For 15 films that contain zinc, we collect here the ionisation energy and mean nearest-neighbour distance as obtained from PBEsol calculations carried out in GPAW.

```
crystal            crystal structure                    film  ionisation energy (eV)  mean nearest-neighbour distance (Å)
ZnGeN2(010)                   P2_1/c                  15.9 Å                    5.88                                1.882
MgZn3O4(010)                    Amm2                  11.7 Å                    5.97                                1.906
Mg3Zn2O5(001)                   Immm                   7.5 Å                    4.11                                2.048
ZnO(001)                   rock salt                   8.5 Å                    5.20                                2.118
Zn2BeS3(11-20)                  P3m1                   3.7 Å                    6.38                                2.127
ZnSnTeC(11-20)                   R3m                   3.8 Å                    5.11                                2.170
Zn5Se3O2(110)                      –  10 Å, O at the surface                    5.30                                2.175
Zn2BeSeS2(010)                  Imm2                  22.2 Å                    5.84                                2.189
ZnGa2S4(101)                   I-42m                   4.7 Å                    6.32                                2.208
MnZnS2(11-20)                   P3m1                   3.8 Å                    5.22                                2.266
ZnSiAs2(110)                   I-42d                   5.9 Å                    5.22                                2.353
ZnSe(110)                zinc blende                  17.9 Å                    5.65                                2.415
Sr2Zn2SbAsF2(100)                  –  8 Å, Sb at the surface                    3.27                                2.448
ZnCdTeSe(11-20)                  R3m                   8.6 Å                    5.46                                2.500
ZnCd2Te3(100)                  I-4m2                   4.5 Å                    5.30                                2.652
```

The largest mean nearest-neighbour distance in the table belongs to ZnCd2Te3(100) (2.652 Å), and the smallest to ZnGeN2(010) (1.882 Å). For these crystals, the ionisation energy and the mean nearest-neighbour distance appear to vary independently of one another.